### Table of outward shift of the neighbours, density of states near the Fermi level and maximum shift of a host atom for point defects in crystals that contain molybdenum

This table gives the outward shift of the neighbours, density of states near the Fermi level and maximum shift of a host atom of 10 point defects in crystals that contain molybdenum as calculated with PBEsol in the unnamed code.

```
crystal	crystal structure	defect	mean outward shift of neighbours (Å)	DOS within 0.4 eV of the Fermi level (states/eV per atom)	max. shift of a host atom (Å)
AlMoB	Cmcm	Al-on-B antisite, cell of 30 atoms	0.15	0.221	0.18
Al10WMo	P312	Al vacancy (site 5 of 5), cell of 35 atoms	-0.03	0.282	0.14
WMo4C5	Amm2	C vacancy (site 1 of 3), cell of 29 atoms	0.02	0.287	0.04
W2MoSi6	C2/m	Si vacancy (next to 2 Mo, 5 Si and 3 W), cell of 26 atoms	-0.02	0.350	0.11
MoN	P6_3/mmc	N vacancy, −0.8% biaxial strain in the (0001) plane, cell of 31 atoms	0.00	0.414	0.05
W2MoN3	P-6m2	Mo vacancy, +2% biaxial strain in the (0001) plane, cell of 23 atoms	0.02	0.459	0.09
Ta2WMoC4	Amm2	C vacancy (next to 2 Mo, 3 Ta and 1 W), cell of 23 atoms	0.04	0.473	0.04
NbWMo	P3m1	W-on-Nb antisite, cell of 27 atoms	-0.01	0.486	0.02
HfMoN2	P-6m2	Hf vacancy, cell of 35 atoms	0.06	0.500	0.07
Pd4Mo	R-3m	Pd-on-Mo antisite, cell of 35 atoms	0.02	1.137	0.04
```

Of all crystals in the table, the Pd-on-Mo antisite in Pd4Mo has the highest density of states near the Fermi level, at 1.137 states/eV per atom, and the Al-on-B antisite in AlMoB the lowest, at 0.221 states/eV per atom. The density of states near the Fermi level and the maximum shift of a host atom move mostly in opposite directions: a higher density of states near the Fermi level usually goes with a smaller maximum shift of a host atom.

The density of states near the Fermi level of the Mo vacancy in W2MoN3 is higher than that of the C vacancy in WMo4C5, 0.459 states/eV per atom compared with 0.287 states/eV per atom, and still its maximum shift of a host atom is larger: 0.09 Å for the Mo vacancy in W2MoN3, 0.04 Å for the C vacancy in WMo4C5. Another case of this kind involves the Hf vacancy in HfMoN2 and the C vacancy in Ta2WMoC4. Although the Hf vacancy in HfMoN2 has the higher density of states near the Fermi level of the two, 0.500 states/eV per atom compared with 0.473 states/eV per atom, its maximum shift of a host atom of 0.07 Å is larger than the value of 0.04 Å found for the C vacancy in Ta2WMoC4. With a density of states near the Fermi level of 0.282 states/eV per atom for the Al vacancy in Al10WMo and 0.287 states/eV per atom for the C vacancy in WMo4C5, the two crystals are almost alike in this respect, yet their maximum shift of a host atom differs markedly, 0.14 Å compared with 0.04 Å.